The work function and surface energy of films with (110) faces

The following table gathers calculated work function and surface energy for 16 films with (110) faces. The calculations were performed in GPAW at the LDA level.

```
crystal       crystal structure    film  work function (eV)  surface energy (J/m²)
TiRu(110)             CsCl type  12.8 Å                 4.7                    3.0
Au(110)                     fcc  17.2 Å                 5.0                    1.8
AuSn4(110)                 Ccce   5.7 Å                 4.5                    0.5
MnCrGe2(110)            Heusler   6.2 Å                 4.8                    1.3
LuYN2(110)               P4/mmm   9.5 Å                 3.4                    1.3
CuW(110)                   Cmme  10.2 Å                 4.7                    2.7
PbSe(110)             rock salt  10.7 Å                 4.6                    0.6
HfC(110)              rock salt  11.3 Å                 4.0                    4.1
AlSb(110)           zinc blende   6.5 Å                 5.2                    0.7
CoOsSb4(110)               P2/m  11.3 Å                 4.9                    1.2
MgAg(110)             CsCl type  11.4 Å                 4.3                    1.1
WAs(110)                 I4_1md   4.7 Å                 4.9                    1.4
Hf2Cu(110)               I4/mmm   6.6 Å                 4.2                    2.2
SrSi2(110)             I4_1/amd   6.1 Å                 3.5                    0.9
MoSiGe(110)                I4mm   6.8 Å                 4.5                    2.2
ZrHfC2(110)              P4/mmm   6.9 Å                 4.1                    2.1
```

The surface energy is highest for HfC(110), with 4.1 J/m², and lowest for AuSn4(110), with 0.5 J/m². No evident connection between the surface energy and the work function emerges from these values. A mean surface energy of 2.8 J/m² is found for the 3 crystals that contain hafnium, and one of 1.4 J/m² for the remaining crystals.